### Computed formation energy, minimum direct gap, density and volume per atom across crystals of space group C2/m that contain oxygen

We calculate formation energy, minimum direct gap, density and volume per atom for 13 crystals of space group C2/m that contain oxygen with HSE06, using the unnamed code, and list them below.

| crystal | formation energy (eV/atom) | minimum direct gap (eV) | density (g/cm³) | volume per atom (Å³) |
|---|---|---|---|---|
| MgP2O6 | -2.26 | 7.4 | 2.9 | 11.41 |
| SrCa4O5 | -2.93 | 5.5 | 3.8 | 14.47 |
| Ba2YTaO6 | -3.30 | 5.1 | 7.1 | 15.00 |
| MgAs2O6 | -1.50 | 4.9 | 4.0 | 12.56 |
| Mg2V2O7 | -2.63 | 4.4 | 3.3 | 12.05 |
| Ba3MoO6 | -2.57 | 3.8 | 6.0 | 16.74 |
| Ba2Cu2O3 | -1.75 | 3.7 | 5.0 | 21.32 |
| Ba2TaBiO6 | -2.58 | 3.6 | 8.1 | 15.68 |
| Ti3Pb2O8 | -2.57 | 3.3 | 6.2 | 14.19 |
| MgSb2O6 | -1.58 | 3.3 | 5.4 | 12.33 |
| AlWO4 | -2.52 | 2.4 | 7.7 | 9.84 |
| AlGa2Au3O6 | -1.43 | 1.7 | 10.1 | 11.73 |
| MgBi2O6 | -1.01 | 1.6 | 7.3 | 13.59 |

The density is highest for AlGa2Au3O6, at 10.1 g/cm³, and lowest for MgP2O6, at 2.9 g/cm³. Sorting by density roughly reverses the order by minimum direct gap: the higher the density, the smaller the minimum direct gap, on the whole. Not every pair follows the rule. The density of Ba2YTaO6 is higher than that of Ba2Cu2O3, 7.1 g/cm³ against 5.0 g/cm³, yet its minimum direct gap, 5.1 eV, is larger than that of Ba2Cu2O3, 3.7 eV. The 5 crystals that contain magnesium have a mean density of 4.6 g/cm³, the rest 6.8 g/cm³.